Below, the minimum direct gaps of 10 crystals that contain oxygen are shown. These values were obtained from SCAN+rVV10 calculations in VASP 6.6.1. Before these calculations, the structures had been relaxed with r2SCAN. The mean atomic mass is not a result of the calculations. It follows from the formula.

| crystal | mean atomic mass (u) | minimum direct gap (eV) |
|---|---|---|
| HfO2 (Pbca) | 70.2 | 4.8 |
| ZrO2 (I4_1/amd) | 41.1 | 4.7 |
| Zr3HfO8 (C222) | 48.3 | 4.6 |
| La2O3 (P-3m1) | 65.2 | 4.3 |
| TaVBi2O8 (P2/c) | 64.8 | 2.9 |
| HfTi3O8 (C222) | 37.5 | 2.7 |
| BiO2 (C2/c) | 80.3 | 1.6 |
| Ge3PbO8 (Immm) | 46.1 | 1.0 |
| Sr3Cd2O5 (Immm) | 56.8 | 0.7 |
| AuO (P2_1/c) | 106.5 | 0.6 |

Of all entries, the minimum direct gap of HfO2 is largest (4.8 eV). That of AuO is smallest (0.6 eV). For these crystals, the mean atomic mass cannot be told from the minimum direct gap. No clear relation is found. A mean minimum direct gap of 4.0 eV is obtained for the 3 crystals that contain hafnium. The remaining crystals give 2.3 eV.